# Hafnium vacancies: maximum shift of a host atom, maximum atomic spin moment and outward shift of the neighbours

Using the unnamed code with PBEsol, we calculated the maximum shift of a host atom, maximum atomic spin moment and outward shift of the neighbours for 11 hafnium vacancies. The table shows what came out.

```
crystal	crystal structure	defect	max. shift of a host atom (Å)	max. spin moment of an atom (μB)	mean outward shift of neighbours (Å)
HfTiO4	Pmc2_1	Hf vacancy, cell of 23 atoms	2.9	0.6	-0.3
Hf3NbCo8	R3m	Hf vacancy (next to 12 Co, 1 Hf and 3 Nb), cell of 35 atoms	0.4	0.0	-0.1
Hf2Mn	Fd-3m	Hf vacancy (14-fold site), cell of 23 atoms	0.2	1.5	0.0
Hf2CrCN2	P3m1	Hf vacancy (next to 3 C and 3 N), cell of 23 atoms	0.3	1.9	0.0
Hf2N2O	C2/m	Hf vacancy (next to 4 N and 3 O), cell of 29 atoms	1.1	0.3	0.0
Ba3ZrHf2O9	P4/mmm	Hf vacancy, cell of 29 atoms	0.2	0.5	0.1
SrHfO3	Pnma	Hf vacancy, cell of 39 atoms	0.3	0.4	0.1
HfO2	P4_2/nmc	Hf vacancy, cell of 47 atoms	0.2	0.6	0.1
Hf2SiGeO8	I-4m2	Hf vacancy (site 2 of 2), cell of 47 atoms	0.3	0.3	0.1
HfSiO4	F-43m	Hf vacancy, cell of 23 atoms	0.8	0.6	0.2
ScHfTaO6	P4_2nm	Hf vacancy, cell of 35 atoms	0.7	0.9	0.2
```

- The largest maximum atomic spin moment belongs to the Hf vacancy in Hf2CrCN2 (1.9 μB). The smallest maximum atomic spin moment belongs to the Hf vacancy in Hf3NbCo8 (0.0 μB).
- Sorting by maximum shift of a host atom leaves the maximum atomic spin moment without a clear pattern.
- If we split the table, the 8 crystals that contain oxygen come to a mean maximum atomic spin moment of 0.5 μB, compared with 1.1 μB for the others.